Calculations with PW91 in VASP were carried out for 12 films with (100) faces that contain oxygen, and the resulting electron affinity, band gap and ionisation energy are tabulated below. Before the values were computed, the structures were relaxed with PBEsol.

| crystal | crystal structure | film | electron affinity (eV) | band gap (eV) | ionisation energy (eV) |
|---|---|---|---|---|---|
| SnO2(100) | rutile | 7.2 Å | 6.33 | 1.70 | 8.030 |
| SnSiO4(100) | P-42_1m | 8.9 Å | 5.69 | 1.99 | 7.681 |
| AlNO4(100) | P2_1 | 11.6 Å | 5.42 | 1.99 | 7.415 |
| TiO2(100) | rutile | 9.2 Å | 5.35 | 2.40 | 7.755 |
| ZrTiO4(100) | Pmma | 9.7 Å | 4.27 | 2.21 | 6.484 |
| HfTiO4(100) | C2/m | 15.0 Å | 4.12 | 1.94 | 6.061 |
| SiGeN2O(100) | P2_1 | 9.6 Å | 3.91 | 2.90 | 6.806 |
| ZrO2(100) | Pca2_1 | 7.9 Å | 3.71 | 3.65 | 7.361 |
| ZrHfO4(100) | P2_1 | 10.1 Å | 3.71 | 3.42 | 7.131 |
| Sc2O3(100) | C2/m | 5.6 Å | 2.57 | 3.83 | 6.405 |
| SiO2(100) | P4_12_12 | 7.6 Å | 2.55 | 5.52 | 8.070 |
| Ba2CaB2O6(100) | C2/m | 12.6 Å | 1.10 | 2.96 | 4.068 |

The band gap ranges from 1.70 eV for SnO2(100) to 5.52 eV for SiO2(100). The electron affinity and the band gap are seen to move in opposite directions in most cases, so that crystals with a larger electron affinity tend to show a smaller band gap.

If TiO2(100) is compared with HfTiO4(100), the tendency is seen to be reversed. The electron affinity of TiO2(100) (5.35 eV) is larger than that of HfTiO4(100) (4.12 eV), whereas its band gap (2.40 eV) is larger than that of HfTiO4(100) (1.94 eV). A similar electron affinity does not guarantee a similar band gap. For Sc2O3(100) and SiO2(100), the electron affinity is 2.57 eV and 2.55 eV, but the band gap is 3.83 eV and 5.52 eV.